## Exercise on crystals of space group R-3c: band gap on the k-point mesh and formation energy

For this exercise we calculated the band gap on the k-point mesh and formation energy of 7 crystals of space group R-3c with PBE+U, using VASP 6.6.1, and collected the results in the table. Zero stands for any gap under 0.1 eV.

```json
[
  {"crystal": "EuTl3Si7", "gap on the k-point mesh (eV)": 0.0, "formation energy (eV/atom)": 0.402},
  {"crystal": "Ca3CrCdO6", "gap on the k-point mesh (eV)": 1.2, "formation energy (eV/atom)": -2.621},
  {"crystal": "Ca3LuNiO6", "gap on the k-point mesh (eV)": 0.0, "formation energy (eV/atom)": -2.936},
  {"crystal": "Ba3ZnCrO6", "gap on the k-point mesh (eV)": 1.3, "formation energy (eV/atom)": -2.547},
  {"crystal": "BaMnB2O6", "gap on the k-point mesh (eV)": 1.6, "formation energy (eV/atom)": -2.708},
  {"crystal": "Sr3Cr2O6", "gap on the k-point mesh (eV)": 2.6, "formation energy (eV/atom)": -2.795},
  {"crystal": "CaMn3PtO6", "gap on the k-point mesh (eV)": 1.9, "formation energy (eV/atom)": -1.835}
]
```

Of the crystals in the table, EuTl3Si7 has the highest formation energy, 0.402 eV/atom, and Ca3LuNiO6 has the lowest, -2.936 eV/atom. For these crystals, the band gap on the k-point mesh and the formation energy appear to vary independently of each other.